**Calculated defect formation energy and gap between filled and empty levels for point defects in crystals that contain selenium**

Using ABINIT 10.8.3 with PBE+D3(BJ), we calculated the defect formation energy and gap between filled and empty levels for 8 point defects in crystals that contain selenium. The table shows what came out.

| crystal | crystal structure | defect | defect formation energy (eV) | gap between filled and empty levels (eV) |
|---|---|---|---|---|
| BiSeBr | Pnma | Bi vacancy, cell of 23 atoms | 2.9 | 0.00 |
| Al2SeS | P-6m2 | Al vacancy (next to 1 Al and 3 S), +1.5% biaxial strain in the (0001) plane, cell of 31 atoms | 2.7 | 0.00 |
| Bi3Te2Se | P3m1 | Bi vacancy (site 2 of 6), cell of 35 atoms | 1.9 | 0.00 |
| BiSbTe2Se | Cm | Bi vacancy (next to 1 Se and 5 Te), cell of 29 atoms | 1.9 | 0.00 |
| SnSeS | P3m1 | Sn-on-S antisite (site 1 of 2), cell of 24 atoms | 1.4 | 0.00 |
| GeSn2Se6 | C2/m | Se vacancy (next to 1 Ge and 2 Sn), cell of 26 atoms | 1.0 | 0.00 |
| Bi5SbTe8Se | Cm | Se-on-Te antisite (site 6 of 8), cell of 30 atoms | −0.2 | 0.16 |
| Sn3Se5S | P3m1 | S-on-Se antisite (site 2 of 5), cell of 36 atoms | −0.3 | 0.51 |

As a rule of thumb for this table, the defect formation energy is lower in crystals whose gap between filled and empty levels is larger. If we split the table, the 3 crystals that contain tin come to a mean defect formation energy of 0.7 eV, compared with 1.8 eV for the others. The highest defect formation energy belongs to the Bi vacancy in BiSeBr (2.9 eV). The lowest defect formation energy belongs to the S-on-Se antisite in Sn3Se5S (−0.3 eV).

The defect energies are for neutral defects, with atoms exchanged with the pure elements.